Listed below are 7 crystals that contain zirconium together with their volume per atom, Fermi velocity, density and density of states near the Fermi level. These values were obtained from calculations with BLYP performed in VASP 6.6.1.

\begin{tabular}{lrrrr}
\hline
crystal & volume per atom (Å³) & mean Fermi velocity (×10⁵ m/s) & density (g/cm³) & DOS within 0.2 eV of the Fermi level (states/eV per atom) \\
\hline
ZrCuN2 (P3m1) & 12.67 & 2.251 & 5.991 & 1.02 \\
ZrHfCN (P4/mmm) & 12.77 & 8.155 & 9.614 & 0.25 \\
ZrC (rock salt) & 13.52 & 5.544 & 6.339 & 0.15 \\
ZrNbFe2 (Amm2) & 15.83 & 2.285 & 7.760 & 1.32 \\
ZrNbNi2 (Pm) & 16.36 & 1.822 & 7.649 & 1.19 \\
Zr2CN (R3m) & 16.41 & 4.172 & 5.275 & 0.43 \\
ZrNbIr2 (Amm2) & 18.42 & 3.461 & 12.814 & 0.72 \\
\hline
\end{tabular}

Of the crystals in the table, ZrHfCN had the highest Fermi velocity, at 8.155 ×10⁵ m/s, and ZrNbNi2 the lowest, at 1.822 ×10⁵ m/s. Crystals with a higher Fermi velocity generally had a lower density of states near the Fermi level. An exception to this tendency was ZrHfCN: its Fermi velocity was higher than that of ZrC (8.155 ×10⁵ m/s against 5.544 ×10⁵ m/s), yet its density of states near the Fermi level was higher (0.25 states/eV per atom against 0.15 states/eV per atom). A mean Fermi velocity of 5.957 ×10⁵ m/s was found for the 3 crystals that contain carbon, and one of 2.455 ×10⁵ m/s for the rest.